Overview of the calculated effective electron mass and volume per atom of crystals that contain fluorine

Listed below are the effective electron mass and volume per atom of 8 crystals that contain fluorine, as calculated with TPSS using VASP. Mean atomic masses were obtained from the chemical formulas rather than from the calculations.

| crystal | structure | electron mass (mₑ) | volume per atom (Å³) | mean atomic mass (u) |
|---|---|---|---|---|
| CuPF4 | R-3m | 1.223 | 12.2 | 28.42 |
| CuAsF4 | R-3m | 1.126 | 12.2 | 35.74 |
| CuSbF4 | R-3m | 1.056 | 13.6 | 43.55 |
| SrZnNF | P4/nmm | 0.282 | 14.4 | 46.50 |
| BaSrF4 | P4/mmm | 0.553 | 18.5 | 50.16 |
| SrZnPF | P4/nmm | 0.251 | 18.3 | 50.74 |
| CuBiF4 | R-3m | 0.886 | 14.3 | 58.09 |
| KPbF3 | cubic perovskite | 0.764 | 22.5 | 60.66 |

In general, a larger volume per atom is accompanied by a smaller effective electron mass. One deviation from the trend is found when KPbF3 is compared with SrZnNF: with a larger volume per atom (22.5 Å³ against 14.4 Å³), KPbF3 nevertheless has an effective electron mass that is larger (0.764 mₑ against 0.282 mₑ). Along the series CuPF4 1.223 mₑ, CuAsF4 1.126 mₑ, CuSbF4 1.056 mₑ, CuBiF4 0.886 mₑ, in which one element is replaced by the one below it in the same group, the effective electron mass decreases at each step.